### Results for crystals of three elements: shear modulus, density and Debye temperature

This table contains shear modulus, density and Debye temperature of 18 crystals of three elements. The values come from PET-OMat-S calculations run in UPET. Mean atomic mass is given for reference and is fixed by the formula of each crystal.

```
crystal,mean atomic mass (u),shear modulus (GPa),density (g/cm³),elastic Debye temperature (K)
Y2ScN3 (Immm),44.1,124,5.352,660.4
Ti3Mo2N5 (R-3m),40.6,112,6.883,629.9
CoRuSi2 (P2_1),54.0,95,7.397,517.0
W2Si3Ge (P2/m),87.4,147,10.297,514.5
LaNbC2 (R-3m),64.0,105,7.175,514.2
ZrMnO3 (R3c),38.8,65,5.140,510.2
NbCo6Mo (P4/mmm),67.8,117,9.551,509.2
Zr2Hf3N5 (R-3m),78.8,133,11.046,504.5
TiMnCo2 (Heusler),55.2,86,7.331,488.7
Mn2Fe3Ni3 (Pmm2),56.7,85,8.501,465.6
ZrHf3N2 (Amm2),109.1,97,11.552,383.3
MnGa2Fe (P4/mmm),62.6,48,7.919,347.2
CoAgMo6 (Pm-3),92.8,63,10.070,337.4
CrRuN2 (P3m1),45.3,33,6.810,336.4
NiCu4Ag3 (Pmm2),79.6,31,9.512,254.1
ZrNbAg2 (Amm2),100.0,36,8.813,253.8
Ba4SeS3 (Pm-3m),90.6,23,4.346,234.9
CuPd3Sn4 (P-3m1),107.2,20,8.740,185.6
```

Crystals with a higher Debye temperature tend to have a higher shear modulus as well. Compared with Zr2Hf3N5, CoRuSi2 has a higher Debye temperature (517.0 K against 504.5 K) but a lower shear modulus (95 GPa against 133 GPa), contrary to the tendency. W2Si3Ge and ZrMnO3 have nearly the same Debye temperature (514.5 K and 510.2 K) but clearly different shear moduli (147 GPa and 65 GPa). Of all entries, Y2ScN3 shows the highest Debye temperature (660.4 K) and CuPd3Sn4 the lowest (185.6 K). Separating the 3 crystals that contain silver from the others gives mean Debye temperatures of 281.8 K and 453.4 K, respectively.